## Computed Drude plasma energy and density of states near the Fermi level of crystals that contain arsenic

I ran r2SCAN calculations in the unnamed code for 8 crystals that contain arsenic, and the table collects the resulting Drude plasma energy and density of states near the Fermi level. Before these calculations, the structures had been relaxed with a different method, PBEsol. The mean atomic mass in the table is not a calculated result. It follows directly from the formula.

```
crystal   structure  Drude plasma energy (eV)  mean atomic mass (u)  DOS within 0.2 eV of the Fermi level (states/eV per atom)
AlGaAsN        Pmm2                     2.149                 46.41                                                      0.122
TiAs      NiAs type                     3.573                 61.39                                                      0.766
NiAs      NiAs type                     6.630                 66.81                                                      0.486
CoAs      NiAs type                     5.891                 66.93                                                      0.568
GaInAsN        Pmm2                     2.998                 68.37                                                      0.207
GaSbAsN        Pmm2                     3.518                 70.10                                                      0.230
BaPd2As2     I4/mmm                     4.872                100.00                                                      0.423
BaAg2As2     I4/mmm                     2.664                100.58                                                      0.327
```

- The density of states near the Fermi level and the Drude plasma energy broadly move together here. A higher density of states near the Fermi level usually means a higher Drude plasma energy, though not in every case.
- TiAs goes against this. Its density of states near the Fermi level is higher than that of NiAs (0.766 states/eV per atom against 0.486 states/eV per atom), yet its Drude plasma energy is lower (3.573 eV against 6.630 eV).
- NiAs has the highest Drude plasma energy, at 6.630 eV, while AlGaAsN has the lowest, at 2.149 eV.